Crystals that contain iron: minimum optical phonon frequency, maximum zone-centre phonon frequency without LO shift, Debye temperature and volume per atom

Below are the minimum optical phonon frequency, maximum zone-centre phonon frequency without LO shift, Debye temperature and volume per atom of 8 crystals that contain iron. All values were calculated at the PET-OMat-S level with UPET.

<table>
<tr><th>crystal</th><th>structure</th><th>min. optical phonon at Γ (cm⁻¹)</th><th>max. phonon at Γ, no LO shift (cm⁻¹)</th><th>elastic Debye temperature (K)</th><th>volume per atom (Å³)</th></tr>
<tr><td>FeNi2TeO6</td><td>R3</td><td>146</td><td>636.3</td><td>519.60</td><td>11.02</td></tr>
<tr><td>Fe3Si</td><td>Fm-3m</td><td>251</td><td>337.1</td><td>539.48</td><td>10.85</td></tr>
<tr><td>FeNi2Pt3</td><td>P2/m</td><td>73</td><td>268.3</td><td>349.95</td><td>13.23</td></tr>
<tr><td>Fe2TeSe</td><td>R-3m</td><td>42</td><td>251.1</td><td>313.12</td><td>16.47</td></tr>
<tr><td>MnFe2Ni5Pt4</td><td>Pmmm</td><td>72</td><td>248.3</td><td>363.96</td><td>12.93</td></tr>
<tr><td>FeNi2Pt</td><td>Pmma</td><td>92</td><td>243.8</td><td>392.84</td><td>12.42</td></tr>
<tr><td>FeCo2Pd</td><td>Pmmm</td><td>119</td><td>232.0</td><td>339.18</td><td>12.33</td></tr>
<tr><td>FeCoPd2</td><td>Pmmm</td><td>93</td><td>226.8</td><td>379.81</td><td>13.56</td></tr>
</table>

Crystals with a higher Debye temperature tend to have a higher minimum optical phonon frequency as well, although the trend is not strict. One departure from the trend: MnFe2Ni5Pt4 has a higher Debye temperature than FeCo2Pd (363.96 K versus 339.18 K), while its minimum optical phonon frequency is lower (72 cm⁻¹ versus 119 cm⁻¹). The Debye temperature ranges from 313.12 K for Fe2TeSe to 539.48 K for Fe3Si.